Results for films that contain nickel: density of states near the Fermi level and net spin moment per atom

Here we turn to 9 films that contain nickel. Their density of states near the Fermi level and net spin moment per atom, as listed in the table, come from calculations with LDA performed in FLEUR. The crystal structures had been relaxed beforehand with PBEsol.

| crystal | crystal structure | film | DOS within 0.2 eV of the Fermi level (states/eV per atom) | net moment per atom (μB) |
|---|---|---|---|---|
| CoNi3(0001) | P6_3/mmc | 8.0 Å | 1.45 | 0.90 |
| MnAlNi2(110) | – | 8 Å, Mn at the surface | 0.65 | 1.01 |
| Fe5Ni2(110) | – | 14 Å, Ni at the surface | 1.11 | 1.74 |
| FeNi4Pt(110) | – | 8 Å, Fe at the surface | 1.20 | 0.97 |
| NiPt(110) | P4/mmm | 7.6 Å | 1.83 | 0.36 |
| CoNiCu(100) | C2/m | 6.1 Å | 1.55 | 0.71 |
| FeNi(11-20) | WC type | 7.4 Å | 1.17 | 1.65 |
| Al5Fe2Ni7(110) | – | 14 Å, Fe at the surface | 0.71 | 0.49 |
| NiRh2(110) | – | 8 Å, Ni at the surface | 1.89 | 0.28 |

Within this set, NiRh2(110) shows the highest density of states near the Fermi level and MnAlNi2(110) the lowest. A larger net spin moment per atom generally goes along with a lower density of states near the Fermi level in this table. The tendency is not without exceptions. Thus FeNi4Pt(110) has a larger net spin moment per atom than Al5Fe2Ni7(110) (0.97 μB against 0.49 μB), yet its density of states near the Fermi level is higher: 1.20 states/eV per atom compared with 0.71 states/eV per atom. Another departure concerns Fe5Ni2(110), whose net spin moment per atom of 1.74 μB is larger than the 1.01 μB of MnAlNi2(110). Even so, the density of states near the Fermi level of Fe5Ni2(110) (1.11 states/eV per atom) is higher than that of MnAlNi2(110) (0.65 states/eV per atom). The 4 crystals that contain iron have a mean density of states near the Fermi level of 1.05 states/eV per atom, compared with 1.47 states/eV per atom for the rest.